## Calculated electronic permittivity, shear modulus and formation energy of crystals of space group Pm-3m

The table lists the electronic permittivity, shear modulus and formation energy of 7 crystals of space group Pm-3m, which we calculate with PBEsol in Quantum ESPRESSO.

| crystal | electronic relative permittivity | shear modulus (GPa) | formation energy (eV/atom) |
|---|---|---|---|
| Rb3KF4 | 2.113 | 15.20 | -2.677 |
| BaCd3F8 | 2.804 | 20.92 | -2.536 |
| Hg3PbF8 | 4.067 | 12.90 | -1.648 |
| Li4HCl3 | 3.236 | 24.94 | -1.457 |
| CsLi3Br4 | 3.050 | 8.90 | -1.443 |
| Sr3PbTe4 | 9.275 | 21.17 | -1.382 |
| Na4H3I | 3.355 | 12.30 | -0.306 |

The largest value of the formation energy belongs to Na4H3I (-0.306 eV/atom) and the smallest to Rb3KF4 (-2.677 eV/atom). Crystals with a higher electronic permittivity mostly have a higher formation energy as well.

A comparison of Hg3PbF8 and CsLi3Br4 runs against this tendency. Hg3PbF8 has the higher electronic permittivity of the two (4.067 against 3.050), while its formation energy (-1.648 eV/atom) is lower than that of CsLi3Br4 (-1.443 eV/atom). The 3 crystals that contain fluorine have a mean formation energy of -2.287 eV/atom, and the others have one of -1.147 eV/atom.